Here we give the mean nearest-neighbour distance, shear modulus and Debye temperature for 8 crystals that contain barium. These are calculated values, obtained with CHGNet 0.3.0 in the chgnet package.

```
crystal              structure  mean nearest-neighbour distance (Å)  shear modulus (GPa)  elastic Debye temperature (K)
BaCd2As2                 P-3m1                               2.9083                  4.2                           92.7
Ba2Fe2Se2OF2            I4/mmm                               2.5078                 17.1                          217.2
Ba2BiSbO6               P4/mmm                               2.2960                 35.3                          295.3
BaSnSO2                 P4/mmm                               2.3941                 36.8                          320.3
BaIrO3        cubic perovskite                               2.2115                 37.1                          283.2
BaNbO3        cubic perovskite                               2.2484                 49.3                          380.6
BaCaHf2O6                 Pmm2                               2.1864                 62.9                          402.7
BaSrHf2O6               P4/mmm                               2.2515                 79.6                          435.9
```

Of all the crystals in the table, BaCd2As2 has the largest mean nearest-neighbour distance (2.9083 Å) and BaCaHf2O6 has the smallest mean nearest-neighbour distance (2.1864 Å). In this set, a larger mean nearest-neighbour distance generally comes with a lower shear modulus, although the relation is not strict. BaSrHf2O6 goes against the trend when set beside BaIrO3. Its mean nearest-neighbour distance is larger, 2.2515 Å against 2.2115 Å, while its shear modulus is higher, 79.6 GPa against 37.1 GPa. BaNbO3 and BaSrHf2O6 have nearly the same mean nearest-neighbour distance (2.2484 Å and 2.2515 Å), but their shear modulus differs clearly: 49.3 GPa against 79.6 GPa.